**Worked example: electron affinity, ionisation energy and band gap of films that contain aluminium**

All the values in the table below come from calculations, not measurements: PBEsol in GPAW was used to work out the electron affinity, ionisation energy and band gap of 8 films that contain aluminium. A separate method, PBE, was used to relax the crystal structures before these calculations were run.

| crystal | crystal structure | film | electron affinity (eV) | ionisation energy (eV) | band gap (eV) |
|---|---|---|---|---|---|
| GaAlN2(10-10) | R-3m | 3.4 Å | 4.95 | 5.2 | 0.275 |
| AlGa3AsP3(010) | Cm | 5.9 Å | 4.94 | 5.4 | 0.445 |
| Al2AsP(010) | Cm | 17.9 Å | 4.53 | 5.5 | 0.980 |
| AlGaInAs3(010) | Imm2 | 4.2 Å | 3.94 | 5.3 | 1.325 |
| AlGaBiSb(11-20) | R3m | 9.0 Å | 3.92 | 4.5 | 0.575 |
| Al4GaAs5(100) | Imm2 | 4.1 Å | 3.73 | 5.6 | 1.871 |
| Al2GaInP4(010) | Cm | 4.0 Å | 3.64 | 5.7 | 2.096 |
| AlN(11-20) | – | 11 Å, Al at the surface | 2.89 | 5.8 | 2.945 |

The ionisation energy ranges from 4.5 eV for AlGaBiSb(11-20) up to 5.8 eV for AlN(11-20). There is a tendency here: the larger the band gap, the higher the ionisation energy. It does not hold for every pair. Not every pair follows this. The ionisation energy of AlGaInAs3(010) (5.3 eV) is lower than that of AlGa3AsP3(010) (5.4 eV), even though AlGaInAs3(010) has a larger band gap, 1.325 eV against 0.445 eV.